Crystals that contain tellurium: Fermi velocity, volume per atom and density

Below are the Fermi velocity, volume per atom and density of 17 crystals that contain tellurium. The calculations used r2SCAN+D3(BJ) as implemented in VASP 6.6.1.

| crystal | structure | mean Fermi velocity (×10⁵ m/s) | volume per atom (Å³) | density (g/cm³) |
|---|---|---|---|---|
| HfTe2 | R-3m | 4.04 | 31.547 | 7.609 |
| AsTe | P6_3/mmc | 6.02 | 30.916 | 5.439 |
| InTe | NiAs type | 8.62 | 29.983 | 6.713 |
| InTe | rock salt | 9.93 | 29.621 | 6.795 |
| TiTe2 | R3m | 2.06 | 27.525 | 6.095 |
| NbTe2 | R3m | 2.62 | 26.789 | 7.192 |
| AsTe | NiAs type | 9.30 | 25.283 | 6.651 |
| AsTe | rock salt | 15.67 | 25.136 | 6.689 |
| GaTe | NiAs type | 10.12 | 24.966 | 6.562 |
| TeSe3 | P4/mmm | 12.84 | 24.402 | 6.201 |
| IrTe2 | CdI2 type | 5.99 | 24.218 | 10.226 |
| PtTeSe | P3m1 | 5.06 | 22.425 | 9.914 |
| PtTeS | P3m1 | 4.56 | 20.799 | 9.441 |
| CuTe | NiAs type | 7.71 | 20.038 | 7.920 |
| CuTe | rock salt | 9.75 | 19.882 | 7.982 |
| PdPtTeS | R3m | 6.44 | 19.779 | 9.679 |
| Cu2TeS | P4mm | 4.44 | 19.079 | 6.239 |

AsTe (rock salt) has the highest Fermi velocity in the table, 15.67 ×10⁵ m/s, and TiTe2 has the lowest Fermi velocity, 2.06 ×10⁵ m/s. No clear trend links the density to the Fermi velocity across these crystals. InTe (NiAs type) and AsTe (rock salt) share almost the same density (6.713 g/cm³ and 6.689 g/cm³). The Fermi velocity still differs clearly, 8.62 ×10⁵ m/s for InTe (NiAs type) against 15.67 ×10⁵ m/s for AsTe (rock salt).